The table we put together listed the effective electron mass and ionisation energy of 7 single layers, all calculated with r2SCAN+rVV10 in the unnamed plane-wave code.

| crystal | electron mass (mₑ) | ionisation energy (eV) |
|---|---|---|
| MnSb2F12 | 0.79 | 8.389 |
| PbBr2 | 0.34 | 7.267 |
| SiS2 | 0.27 | 6.815 |
| BN | 0.94 | 6.040 |
| WS2 | 0.30 | 5.957 |
| GeBi2Te4 | 0.12 | 5.355 |
| Tl2O | 0.13 | 5.065 |

BN stood out with the largest effective electron mass of the set, 0.94 mₑ, and GeBi2Te4 with the smallest effective electron mass, 0.12 mₑ. As a tendency rather than a strict rule, the crystals with the higher ionisation energies also had the larger effective electron masses. An exception we marked was PbBr2. Its ionisation energy of 7.267 eV was higher than the 6.040 eV of BN, but its effective electron mass of 0.34 mₑ came out smaller than the 0.94 mₑ of BN. BN and WS2 had nearly the same ionisation energy, 6.040 eV and 5.957 eV, but clearly different effective electron masses, 0.94 mₑ and 0.30 mₑ.